The table below lists the Debye temperature, longitudinal speed of sound and Young's modulus of 12 crystals of space group P2_1, all calculated with PET-OMat-S in UPET.

```
crystal    elastic Debye temperature (K)  longitudinal speed of sound (km/s)  Young's modulus (GPa)
TiMnSi2                           533.11                                 6.9                  183.7
Re2SiGe                           348.95                                 5.0                  232.8
LiAgSe                            148.54                                 2.8                   21.7
WTeO6                             563.95                                 6.5                  245.3
Pd2Sb2PBr                         219.41                                 4.0                   65.8
SiSn                              256.19                                 3.8                   62.7
FePdSiGe                          363.91                                 4.9                  143.5
InCo2Sb                           289.75                                 4.3                  117.1
Pt4Si3Ge                          283.09                                 4.3                  149.1
Pd2Sb2PCl                         206.47                                 3.8                   54.5
Pd2Sb2PI                          215.71                                 3.9                   67.4
Fe2SiGe                           551.27                                 6.5                  268.7
```

Broadly speaking, the longitudinal speed of sound and the Young's modulus rise together, though there are some exceptions. One exception concerns TiMnSi2 and WTeO6. The longitudinal speed of sound is higher for TiMnSi2 (6.9 km/s) than for WTeO6 (6.5 km/s), while the Young's modulus of TiMnSi2, at 183.7 GPa, is lower than that of WTeO6, at 245.3 GPa. Along Pd2Sb2PCl 54.5 GPa, Pd2Sb2PBr 65.8 GPa, Pd2Sb2PI 67.4 GPa the Young's modulus grows with each step down the group. Fe2SiGe comes out with the highest Young's modulus in the table, 268.7 GPa, whilst LiAgSe has the lowest Young's modulus, 21.7 GPa.